### Crystals with the antifluorite structure: mean nearest-neighbour distance, elastic constant C44, Young's modulus and transverse speed of sound

Collected here are 7 crystals with the antifluorite structure together with their mean nearest-neighbour distance, elastic constant C44, Young's modulus and transverse speed of sound, as calculated in SIESTA with PBEsol.

| crystal | mean nearest-neighbour distance (Å) | C44 (GPa) | Young's modulus (GPa) | transverse speed of sound (km/s) |
|---|---|---|---|---|
| Al2Cu | 2.4945 | 65.38 | 147 | 3.783 |
| Al2Ni | 2.4482 | 52.09 | 141 | 3.614 |
| Al2Ru | 2.5334 | 35.00 | 100 | 2.665 |
| In2Rh | 2.7338 | 29.91 | 84 | 1.866 |
| In2Pd | 2.7665 | 29.00 | 75 | 1.792 |
| Mg2Pb | 2.9704 | 27.23 | 61 | 2.158 |
| In2Cd | 2.9651 | 6.24 | 16 | 0.899 |

Crystals with a higher elastic constant C44 tend to have a smaller mean nearest-neighbour distance. Not every pair fits, however. Compared with Al2Ni, Al2Cu has the higher elastic constant C44, 65.38 GPa against 52.09 GPa, and still its mean nearest-neighbour distance of 2.4945 Å is larger than the 2.4482 Å of Al2Ni. The mean nearest-neighbour distance ranges from 2.4482 Å for Al2Ni up to 2.9704 Å for Mg2Pb.